We calculated the electron affinity, minimum direct gap and ionisation energy of 10 single layers with r2SCAN, using GPAW. The results are collected in the table. The crystal structures had been relaxed with PBEsol before these calculations.

```
crystal     electron affinity (eV)  minimum direct gap (eV)  ionisation energy (eV)
Na2SnH6Se6                    3.28                    2.386                    5.64
SnI2                          3.62                    2.715                    5.96
MoTe2                         3.72                    1.281                    5.00
GaCl3                         3.80                    4.526                    8.30
MoSe2                         3.85                    1.667                    5.51
Sb2Te3                        4.00                    0.950                    4.95
BiClO                         4.39                    4.011                    7.60
SbBrO                         4.80                    3.214                    6.86
In2Se3                        5.77                    0.996                    6.52
ZrTe2O8                       6.06                    3.409                    9.45
```

On the whole, the ionisation energy tended to be higher where the minimum direct gap was larger. Na2SnH6Se6 and In2Se3 went against the tendency. The minimum direct gap was larger for Na2SnH6Se6 (2.386 eV) than for In2Se3 (0.996 eV), while the ionisation energy of Na2SnH6Se6 (5.64 eV) was lower than that of In2Se3 (6.52 eV). The minimum direct gap ranged from 0.950 eV for Sb2Te3 to 4.526 eV for GaCl3.